# Films that contain copper, with work function and density of states near the Fermi level

Each of the 9 films that contain copper in this table has its work function and density of states near the Fermi level given, calculated with vdW-DF-cx in SIESTA 5.4.2. Before these calculations, the structures had been relaxed with PBEsol.

| crystal | crystal structure | film | work function (eV) | DOS within 0.2 eV of the Fermi level (states/eV per atom) |
|---|---|---|---|---|
| CoCu2Au3Sn6(10-10) | P-3m1 | 3.6 Å | 4.4 | 0.7 |
| CuRu3(111) | Cu3Au type | 8.6 Å | 5.0 | 1.7 |
| Co3Cu(001) | – | 8 Å, Cu at the surface | 4.9 | 1.1 |
| Al2Cu(101) | I4/mcm | 5.6 Å | 4.3 | 0.3 |
| Co2CuAg(010) | Cm | 6.5 Å | 4.3 | 1.0 |
| CuAu2Sn3(10-10) | P-3m1 | 7.4 Å | 4.2 | 0.5 |
| NiCu(001) | C2/m | 17.0 Å | 4.6 | 1.2 |
| Cu3Sn(0001) | P6_3/mmc | 8.5 Å | 4.5 | 0.3 |
| AlCu(11-20) | WC type | 9.7 Å | 4.0 | 0.3 |

The work function ranges from 4.0 eV for AlCu(11-20) up to 5.0 eV for CuRu3(111). Crystals with a higher density of states near the Fermi level mostly have a larger work function too. Co2CuAg(010) and Cu3Sn(0001) go against this. Co2CuAg(010) has the higher density of states near the Fermi level, 1.0 states/eV per atom to 0.3 states/eV per atom, while its work function of 4.3 eV is smaller than the 4.5 eV of Cu3Sn(0001).